Crystals that contain sulfur compared by band gap, Young's modulus and longitudinal speed of sound

Using the unnamed code at the PBE level, the band gap, Young's modulus and longitudinal speed of sound were obtained for 20 crystals that contain sulfur. They are listed below.

```json
[
  {"crystal": "RuS2", "structure": "Pa-3", "band gap (eV)": 0.567, "Young's modulus (GPa)": 296.90, "longitudinal speed of sound (km/s)": 7.43},
  {"crystal": "ScS", "structure": "rock salt", "band gap (eV)": 0.000, "Young's modulus (GPa)": 138.80, "longitudinal speed of sound (km/s)": 6.93},
  {"crystal": "ScBS2O", "structure": "Cc", "band gap (eV)": 2.122, "Young's modulus (GPa)": 111.35, "longitudinal speed of sound (km/s)": 6.87},
  {"crystal": "OsS2", "structure": "Pa-3", "band gap (eV)": 0.000, "Young's modulus (GPa)": 337.25, "longitudinal speed of sound (km/s)": 6.40},
  {"crystal": "Mg3CdSeS3", "structure": "Amm2", "band gap (eV)": 1.927, "Young's modulus (GPa)": 48.85, "longitudinal speed of sound (km/s)": 5.01},
  {"crystal": "Ge3TeS2", "structure": "P-3m1", "band gap (eV)": 0.186, "Young's modulus (GPa)": 104.83, "longitudinal speed of sound (km/s)": 4.78},
  {"crystal": "GaCuSeS", "structure": "P-4", "band gap (eV)": 0.346, "Young's modulus (GPa)": 82.80, "longitudinal speed of sound (km/s)": 4.75},
  {"crystal": "GaIn3S6", "structure": "R3", "band gap (eV)": 0.193, "Young's modulus (GPa)": 61.80, "longitudinal speed of sound (km/s)": 4.73},
  {"crystal": "Cu3Se2S", "structure": "Cmcm", "band gap (eV)": 0.000, "Young's modulus (GPa)": 59.40, "longitudinal speed of sound (km/s)": 4.25},
  {"crystal": "Ga2S3", "structure": "Cc", "band gap (eV)": 1.674, "Young's modulus (GPa)": 53.98, "longitudinal speed of sound (km/s)": 4.20},
  {"crystal": "SnS2", "structure": "Fd-3m", "band gap (eV)": 1.204, "Young's modulus (GPa)": 61.06, "longitudinal speed of sound (km/s)": 4.14},
  {"crystal": "Cu2S", "structure": "Cmcm", "band gap (eV)": 0.000, "Young's modulus (GPa)": 53.81, "longitudinal speed of sound (km/s)": 3.85},
  {"crystal": "Sn3Te2S", "structure": "P-3m1", "band gap (eV)": 0.000, "Young's modulus (GPa)": 66.81, "longitudinal speed of sound (km/s)": 3.67},
  {"crystal": "Cd6Te2SeS3", "structure": "P31m", "band gap (eV)": 0.296, "Young's modulus (GPa)": 39.84, "longitudinal speed of sound (km/s)": 3.52},
  {"crystal": "Ga2TeS2", "structure": "P1", "band gap (eV)": 1.046, "Young's modulus (GPa)": 40.67, "longitudinal speed of sound (km/s)": 3.46},
  {"crystal": "CdHg2S3", "structure": "P3m1", "band gap (eV)": 0.000, "Young's modulus (GPa)": 43.45, "longitudinal speed of sound (km/s)": 3.38},
  {"crystal": "Pb4TeSeS2", "structure": "P2/m", "band gap (eV)": 0.316, "Young's modulus (GPa)": 67.88, "longitudinal speed of sound (km/s)": 3.29},
  {"crystal": "Pb3Te2S", "structure": "P-3m1", "band gap (eV)": 0.662, "Young's modulus (GPa)": 62.45, "longitudinal speed of sound (km/s)": 3.12},
  {"crystal": "Ag3SI", "structure": "R3", "band gap (eV)": 0.508, "Young's modulus (GPa)": 27.43, "longitudinal speed of sound (km/s)": 2.86},
  {"crystal": "Sb4Te4SeS", "structure": "Pm", "band gap (eV)": 0.328, "Young's modulus (GPa)": 21.54, "longitudinal speed of sound (km/s)": 2.11}
]
```

Where the longitudinal speed of sound is higher, the Young's modulus is mostly higher too. The tendency does not hold for Mg3CdSeS3 and Pb4TeSeS2. Although Mg3CdSeS3 has the higher longitudinal speed of sound of the two (5.01 km/s, 3.29 km/s), its Young's modulus of 48.85 GPa is lower than the 67.88 GPa of Pb4TeSeS2. Of all the entries, OsS2 has the highest Young's modulus, at 337.25 GPa. The lowest is that of Sb4Te4SeS, at 21.54 GPa.